## Table of band gap and formation energy for crystals that contain lead

What follows is a table of band gap and formation energy for 8 crystals that contain lead, computed with LDA in Quantum ESPRESSO 7.5.

| crystal | structure | band gap (eV) | formation energy (eV/atom) |
|---|---|---|---|
| Pb3TeS2 | I4/mmm | 0.00 | −0.474 |
| HfPbS3 | Pnma | 1.02 | −1.286 |
| Zn3Pb2Te4Se | Imm2 | 0.00 | −0.250 |
| Ba4Sn5PbO15 | P4/mmm | 1.15 | −2.367 |
| CdCu2Pb | Heusler | 0.00 | 0.277 |
| SiPbO4 | Pmn2_1 | 0.47 | −1.941 |
| Cd2PbO4 | spinel | 0.00 | −1.176 |
| Pb3TeSe2 | P-3m1 | 0.22 | −0.469 |

Averaged over the 3 crystals that contain tellurium, the band gap is 0.07 eV. For the remaining crystals the mean is 0.53 eV. There is a tendency for a higher formation energy to go with a smaller band gap. It is a tendency, not a strict rule. An example that does not fit is Pb3TeSe2, whose formation energy of −0.469 eV/atom is higher than the −1.176 eV/atom of Cd2PbO4, while its band gap, at 0.22 eV, is larger than the 0.00 eV of Cd2PbO4.